We report calculated defect formation energy and gap between filled and empty levels for 11 point defects in crystals that contain yttrium. Calculations used PBEsol in VASP.

```
crystal    crystal structure                                              defect  defect formation energy (eV)  gap between filled and empty levels (eV)
YScInN3                 Imm2                 Sc-on-In antisite, cell of 30 atoms                          −4.4                                     1.004
YPtSb           half-Heusler                        Pt vacancy, cell of 23 atoms                           1.7                                     0.212
YScTa2O8                  P2                   Sc interstitial, cell of 25 atoms                           2.6                                     0.000
YAl4GaN6                  Cm           N vacancy (site 1 of 6), cell of 35 atoms                           3.0                                     0.236
YNbNi2Sn2                R3m                        Nb vacancy, cell of 23 atoms                           3.3                                     0.000
Y2TeO2                I4/mmm                        Te vacancy, cell of 24 atoms                           3.5                                     0.042
Y2ScInN4                 R3m    In-on-Y antisite (site 1 of 2), cell of 32 atoms                           4.1                                     1.082
YNbO4                   P2_1           O vacancy (site 1 of 4), cell of 23 atoms                           5.5                                     0.059
La2LuYO6                P3m1  O vacancy (next to 3 La and 1 Y), cell of 29 atoms                           6.7                                     0.546
YClO                  P4/nmm                         Y vacancy, cell of 23 atoms                          13.6                                     0.000
LuYSi2O7                  C2                        Si vacancy, cell of 32 atoms                          16.1                                     0.215
```

No clear relation between gap between filled and empty levels and defect formation energy is apparent in this set. Gap between filled and empty levels is almost the same for the Pt vacancy in YPtSb and the Si vacancy in LuYSi2O7 (0.212 eV, 0.215 eV), whereas their defect formation energy values are 1.7 eV and 16.1 eV.

Only neutral defects are considered. Atoms added or removed are taken from or returned to the pure elements.